This table gives the shear modulus, mean nearest-neighbour distance and Debye temperature of 15 crystals of space group C2/m. All values were calculated with PET-OMat-S using UPET.

<table>
<tr><th>crystal</th><th>shear modulus (GPa)</th><th>mean nearest-neighbour distance (Å)</th><th>elastic Debye temperature (K)</th></tr>
<tr><td>Ti3VO8</td><td>102.54</td><td>1.958</td><td>746</td></tr>
<tr><td>NaLiCo2O4</td><td>81.47</td><td>1.998</td><td>648</td></tr>
<tr><td>ScAlGa6N8</td><td>131.86</td><td>2.084</td><td>702</td></tr>
<tr><td>Ti5MoN6</td><td>141.46</td><td>2.101</td><td>756</td></tr>
<tr><td>TaFePb2O6</td><td>51.28</td><td>2.134</td><td>325</td></tr>
<tr><td>TaNb4N5</td><td>104.14</td><td>2.176</td><td>501</td></tr>
<tr><td>Y2Sc3InN6</td><td>114.15</td><td>2.302</td><td>641</td></tr>
<tr><td>Ni7RuSi4</td><td>73.00</td><td>2.343</td><td>460</td></tr>
<tr><td>Fe2Ni2Mo</td><td>66.95</td><td>2.430</td><td>399</td></tr>
<tr><td>Al3Rh2Ir</td><td>93.93</td><td>2.595</td><td>432</td></tr>
<tr><td>ZnNiPt2</td><td>68.11</td><td>2.658</td><td>293</td></tr>
<tr><td>YGaInP3</td><td>31.51</td><td>2.673</td><td>308</td></tr>
<tr><td>NiCuAg2Au4Sn4</td><td>18.01</td><td>2.740</td><td>158</td></tr>
<tr><td>Ge6Te2Se3S</td><td>24.78</td><td>2.760</td><td>240</td></tr>
<tr><td>TaPt5</td><td>93.65</td><td>2.764</td><td>286</td></tr>
</table>

Looking at the Debye temperatures and shear moduli together, a higher Debye temperature is mostly accompanied by a higher shear modulus. This does not hold for Fe2Ni2Mo and TaPt5. Although the Debye temperature of Fe2Ni2Mo is higher (399 K compared with 286 K), its shear modulus of 66.95 GPa is lower than the 93.65 GPa of TaPt5. Ti5MoN6 has the highest shear modulus in the table, at 141.46 GPa, while the lowest shear modulus, 18.01 GPa, belongs to NiCuAg2Au4Sn4.